A data brief on films with (010) faces that contain sulfur: density of states near the Fermi level and work function

Listed here are 10 films with (010) faces that contain sulfur together with their density of states near the Fermi level and work function. The values come from PBEsol calculations run in VASP 6.6.1.

```
crystal        crystal structure                    film  DOS within 0.2 eV of the Fermi level (states/eV per atom)  work function (eV)
TiNiS2(010)                 Imm2                   5.6 Å                                                      1.103                 4.8
Nb2SnS(010)                 Imm2                   5.3 Å                                                      1.047                 4.3
AgS(010)                    C2/c                   6.4 Å                                                      0.909                 4.9
Ti3SeS2(010)                  Cm                   8.2 Å                                                      0.842                 3.7
Co3Te4S2(010)                  –   9 Å, S at the surface                                                      0.825                 5.0
NbVS4(010)                  Cmmm                  16.6 Å                                                      0.615                 5.4
Ag3SO3(010)                    –   9 Å, S at the surface                                                      0.424                 5.8
MoCS(010)                 Cmc2_1                  20.2 Å                                                      0.411                 4.9
IrCS4(010)                P2_1/c                   8.5 Å                                                      0.324                 5.0
Pb5S2O8(010)                   –  15 Å, S at the surface                                                      0.124                 6.0
```

- Of all entries, Pb5S2O8(010) shows the lowest density of states near the Fermi level, 0.124 states/eV per atom, while TiNiS2(010) shows the highest, 1.103 states/eV per atom.
- In most cases, a crystal whose work function is larger has a lower density of states near the Fermi level.
- One exception is TiNiS2(010). Its work function of 4.8 eV is larger than the 3.7 eV of Ti3SeS2(010), but its density of states near the Fermi level, 1.103 states/eV per atom, is higher than that of Ti3SeS2(010), 0.842 states/eV per atom.
- Co3Te4S2(010) and MoCS(010) also run against the tendency: Co3Te4S2(010) has the larger work function (5.0 eV against 4.9 eV), yet its density of states near the Fermi level is higher (0.825 states/eV per atom against 0.411 states/eV per atom).